The mean nearest-neighbour distance and electron affinity of 18 films that contain silver are tabulated below. I obtained them from calculations with PBEsol, carried out in GPAW.

\begin{tabular}{lrrrr}
\hline
crystal & crystal structure & film & mean nearest-neighbour distance (Å) & electron affinity (eV) \\
\hline
TaAgO3(11-20) & R-3c & 5.5 Å & 1.9501 & 3.45 \\
Cs2InAgF6(110) & Fm-3m & 12.7 Å & 2.3035 & 3.94 \\
AgF(001) & rock salt & 9.8 Å & 2.3055 & 6.18 \\
Ag2S(100) & Cmcm & 9.3 Å & 2.4151 & 4.24 \\
LiAgSe(100) & P2\_1 & 8.2 Å & 2.5175 & 3.45 \\
BaTiAg2Se4(010) & I222 & 11.2 Å & 2.5388 & 4.79 \\
LiAgCl2(001) & – & 11 Å, Li at the surface & 2.5409 & 3.32 \\
InAgSe2(11-20) & P3m1 & 6.4 Å & 2.5449 & 4.57 \\
AgBi2S3Cl(010) & P2\_1/m & 9.9 Å & 2.5510 & 4.11 \\
TlAgSe2(11-20) & R3m & 8.7 Å & 2.5704 & 5.11 \\
AlAgTe2(11-20) & P3m1 & 4.4 Å & 2.5726 & 3.35 \\
AgInTe2(11-20) & R-3m & 4.2 Å & 2.6156 & 3.63 \\
GaAgTe2(110) & I-42d & 8.9 Å & 2.6170 & 3.95 \\
AgIrTe4(010) & P2\_1/c & 6.6 Å & 2.6333 & 4.49 \\
ZnInAgTe3(010) & Cm & 6.7 Å & 2.6404 & 4.24 \\
AgCl(001) & rock salt & 16.3 Å & 2.7064 & 4.55 \\
CsAgCl2(001) & – & 14 Å, Ag at the surface & 2.7825 & 4.90 \\
YAgTe2(100) & P-42\_1m & 6.9 Å & 2.7991 & 4.06 \\
\hline
\end{tabular}

The mean nearest-neighbour distance ranges from 1.9501 Å for TaAgO3(11-20) to 2.7991 Å for YAgTe2(100). I see no clear relation between mean nearest-neighbour distance and electron affinity in this table. I compared Cs2InAgF6(110) and AgF(001): the mean nearest-neighbour distance is 2.3035 Å for Cs2InAgF6(110) and 2.3055 Å for AgF(001), nearly equal, while the electron affinity is 3.94 eV for Cs2InAgF6(110) and 6.18 eV for AgF(001).